**Crystals of space group Pm-3m, transverse speed of sound, elastic constant C12, minimum optical phonon frequency and mean nearest-neighbour distance**

For 9 crystals of space group Pm-3m we now have transverse speed of sound, elastic constant C12, minimum optical phonon frequency and mean nearest-neighbour distance, calculated at the MACE-MPA-0 level in MACE 0.3.16. They are all in the table.

| crystal | transverse speed of sound (km/s) | C12 (GPa) | min. optical phonon at Γ (cm⁻¹) | mean nearest-neighbour distance (Å) |
|---|---|---|---|---|
| Mg3InB | 2.44 | 25 | 77.7 | 2.4884 |
| Hf3VN4 | 3.32 | 165 | 95.2 | 2.2334 |
| Nb3InN4 | 2.67 | 202 | -151.6 | 2.2601 |
| SrEu3O4 | 2.82 | 47 | 94.6 | 2.5600 |
| PrB6 | 4.35 | 96 | 83.8 | 1.8689 |
| Ge4Se3S | 2.53 | 15 | -127.0 | 2.8081 |
| Nb15Sn | 1.70 | 133 | 102.5 | 2.8494 |
| Ca3PbO | 2.88 | 33 | 81.7 | 2.6563 |
| HfCr3N4 | 3.22 | 129 | 102.9 | 2.1351 |

In most cases the crystal with the higher transverse speed of sound has the smaller mean nearest-neighbour distance. Compare Ca3PbO with Mg3InB: transverse speed of sound is 2.88 km/s and 2.44 km/s, mean nearest-neighbour distance is 2.6563 Å and 2.4884 Å. So Ca3PbO has the higher transverse speed of sound but the larger mean nearest-neighbour distance. Of all crystals in the table, Nb15Sn has the largest mean nearest-neighbour distance (2.8494 Å) and PrB6 the smallest mean nearest-neighbour distance (1.8689 Å). Phonon frequencies are listed below. Negative values are how imaginary frequencies are written here, and they mean this form of the structure isn't stable.